### Maximum atomic spin moment and gap between filled and empty levels of fluorine-doped crystals

The maximum atomic spin moment and gap between filled and empty levels tabulated here were calculated for 7 fluorine-doped crystals. The calculations used HSE06 and were run in the unnamed code. Structural relaxation was carried out separately, with r2SCAN, before the present calculations were run.

```
crystal	crystal structure	defect	max. spin moment of an atom (μB)	gap between filled and empty levels (eV)
ThO2	fluorite	F-doped, cell of 24 atoms	0.0	0.000
CuPb2TeO6	I4/m	F-doped, cell of 50 atoms	0.8	0.129
TiNiO3	R-3	F-doped, cell of 40 atoms	1.7	0.492
MgSc2GeO6	P2_1/c	F-doped, cell of 40 atoms	0.1	1.637
VS2O8	R3	F-doped, cell of 33 atoms	1.5	1.701
LiLa2FeO6	R-3	F-doped, cell of 40 atoms	2.7	1.818
Ni2SiO4	spinel	F-doped, cell of 28 atoms	1.8	2.111
```

On balance, a larger gap between filled and empty levels goes with a larger maximum atomic spin moment in this set. One departure from the trend involves F-doped MgSc2GeO6 and F-doped CuPb2TeO6. The gap between filled and empty levels is 1.637 eV for F-doped MgSc2GeO6 and 0.129 eV for F-doped CuPb2TeO6, whereas the maximum atomic spin moment is 0.1 μB and 0.8 μB respectively, so the maximum atomic spin moment of F-doped MgSc2GeO6 is smaller despite its larger gap between filled and empty levels. At 2.111 eV, the gap between filled and empty levels of F-doped Ni2SiO4 exceeds that of every other entry, and at 0.000 eV, the gap between filled and empty levels of F-doped ThO2 is below all the rest.